We computed effective electron mass and band gap with LDA in CP2K for 8 sheets that contain sulfur, and the table gives the results. For the structures, we relied on a prior relaxation with PBE+D3(BJ).

<table>
<tr><th>crystal</th><th>form</th><th>electron mass (mₑ)</th><th>band gap (eV)</th></tr>
<tr><td>InBi2SbTe4S2</td><td>2 layers</td><td>0.13</td><td>0.5</td></tr>
<tr><td>In2SeS</td><td>4 layers</td><td>0.15</td><td>0.5</td></tr>
<tr><td>Ga2In4Se5S</td><td>2 layers</td><td>0.15</td><td>0.9</td></tr>
<tr><td>MoS2</td><td>3 layers</td><td>0.73</td><td>1.0</td></tr>
<tr><td>Ga3Se2S</td><td>2 layers</td><td>0.15</td><td>1.4</td></tr>
<tr><td>GaIn5Se5S</td><td>single layer</td><td>0.17</td><td>1.5</td></tr>
<tr><td>Mo2SeS3</td><td>single layer</td><td>0.53</td><td>1.7</td></tr>
<tr><td>Mo3Se2S4</td><td>single layer</td><td>0.53</td><td>1.7</td></tr>
</table>

Taking the 4 crystals that contain indium on their own gives a mean band gap of 0.8 eV, against 1.4 eV for the others. The effective electron mass and the band gap move in the same direction for most of these crystals, with a larger effective electron mass generally meaning a larger band gap. Look at MoS2 and GaIn5Se5S to see that the rule is not strict: MoS2 has a larger effective electron mass (0.73 mₑ against 0.17 mₑ), but a smaller band gap (1.0 eV against 1.5 eV).